**Density of states near the Fermi level and formation energy in crystals of space group Imm2**

The table lists the density of states near the Fermi level and formation energy of 10 crystals of space group Imm2, calculated with r2SCAN in VASP. Mean atomic masses are taken from the formulas, not from the calculations.

| crystal | DOS within 0.2 eV of the Fermi level (states/eV per atom) | formation energy (eV/atom) | mean atomic mass (u) |
|---|---|---|---|
| Cu2SnTe3 | 0.09 | −0.18 | 105 |
| GaIn2SbN2 | 0.14 | −0.03 | 75 |
| Zr3Ge4Sn2C | 0.17 | 0.20 | 81 |
| SiC | 0.20 | 0.17 | 20 |
| TiTaVB3 | 0.26 | −0.53 | 52 |
| Hf3TiN4 | 0.26 | −1.92 | 80 |
| SrCaNb2O6 | 0.29 | −3.11 | 41 |
| HfNb3N4 | 0.33 | −1.49 | 64 |
| HfTi2CN2 | 0.36 | −1.70 | 52 |
| ZrHf2Ti2N5 | 0.38 | −1.96 | 61 |

ZrHf2Ti2N5 and Cu2SnTe3 mark the two ends of the range in density of states near the Fermi level, with 0.38 states/eV per atom and 0.09 states/eV per atom. In general, the density of states near the Fermi level decreases as the formation energy increases, though not in every case.

Compare Zr3Ge4Sn2C and Cu2SnTe3. With 0.20 eV/atom, the formation energy of Zr3Ge4Sn2C is higher than the −0.18 eV/atom of Cu2SnTe3, yet its density of states near the Fermi level, 0.17 states/eV per atom, is higher than 0.09 states/eV per atom. A further case is HfNb3N4 against Hf3TiN4. Although HfNb3N4 has the higher formation energy (−1.49 eV/atom versus −1.92 eV/atom), its density of states near the Fermi level is higher, at 0.33 states/eV per atom compared with 0.26 states/eV per atom for Hf3TiN4.